### Table of formation energy and effective electron mass for crystals that contain cadmium

The following table gives calculated values of formation energy and effective electron mass for 9 crystals that contain cadmium. All calculations used PBEsol and were run in the unnamed plane-wave code.

| crystal | structure | formation energy (eV/atom) | electron mass (mₑ) |
|---|---|---|---|
| CdSiO3 | Imm2 | -1.996 | 0.28 |
| CdSnO3 | R32 | -1.456 | 0.15 |
| Cd3BrCl3F2 | Fmm2 | -1.318 | 0.31 |
| ZnCdSn2O4 | Pmm2 | -1.134 | 0.41 |
| Mg3ZnCd2Se3S3 | P31m | -0.993 | 0.15 |
| MgCdSeS | Cm | -0.956 | 0.15 |
| Mg4BeCdTe6 | Cm | -0.654 | 0.16 |
| Zn2CdHgS4 | R3m | -0.591 | 0.10 |
| MgCd4Te5 | R3m | -0.470 | 0.08 |

A larger effective electron mass mostly goes with a lower formation energy in this table. The trend does not hold for every pair. ZnCdSn2O4 has the larger effective electron mass (0.41 mₑ against 0.28 mₑ), yet its formation energy is higher than that of CdSiO3 (-1.134 eV/atom against -1.996 eV/atom). The effective electron mass is largest for ZnCdSn2O4 and smallest for MgCd4Te5, at 0.41 mₑ and 0.08 mₑ respectively.

Calculations of this kind do not show whether all of these crystals can be made. Some of them exist only on paper.